Progress table: outward shift of the neighbours and maximum shift of a host atom of point defects in crystals that contain nickel

This report covers 10 point defects in crystals that contain nickel. For each of them I calculated the outward shift of the neighbours and maximum shift of a host atom with EAM in LAMMPS, and the table gives the values.

| crystal | crystal structure | defect | mean outward shift of neighbours (Å) | max. shift of a host atom (Å) |
|---|---|---|---|---|
| Fe4Co3Ni | Im-3m | Ni vacancy, cell of 31 atoms | −0.1 | 0.070 |
| Ni7Ag | Fm-3m | Ag-on-Ni antisite (next to 2 Ag and 10 Ni), cell of 32 atoms | 0.1 | 0.063 |
| CoNiPt | P3m1 | Co-on-Ni antisite, cell of 27 atoms | 0.0 | 0.003 |
| FeNi | Fmmm | Ni vacancy (next to 7 Fe and 5 Ni), cell of 31 atoms | 0.0 | 0.093 |
| NiAu | R-3m | Ni-on-Au antisite, cell of 32 atoms | 0.0 | 0.054 |
| Al4Ni3 | C2/m | Ni vacancy (8-fold site), cell of 34 atoms | −0.1 | 0.186 |
| Fe2Ni3Pt3 | P-4m2 | Fe vacancy (next to 8 Ni and 4 Pt), −2% biaxial strain in the (001) plane, cell of 31 atoms | 0.0 | 0.126 |
| ZrNi3 | P6_3/mmc | Ni vacancy, cell of 23 atoms | 0.0 | 0.437 |
| AlNi | CsCl type | Al-on-Ni antisite, cell of 32 atoms | 0.1 | 0.088 |
| Zr2Ni | I4/mcm | Zr-on-Ni antisite, cell of 24 atoms | 0.1 | 0.120 |

The values of maximum shift of a host atom do not follow the outward shift of the neighbours in any obvious way. Of the crystals in the table, the Ni vacancy in ZrNi3 has the largest maximum shift of a host atom (0.437 Å) and the Co-on-Ni antisite in CoNiPt the smallest maximum shift of a host atom (0.003 Å).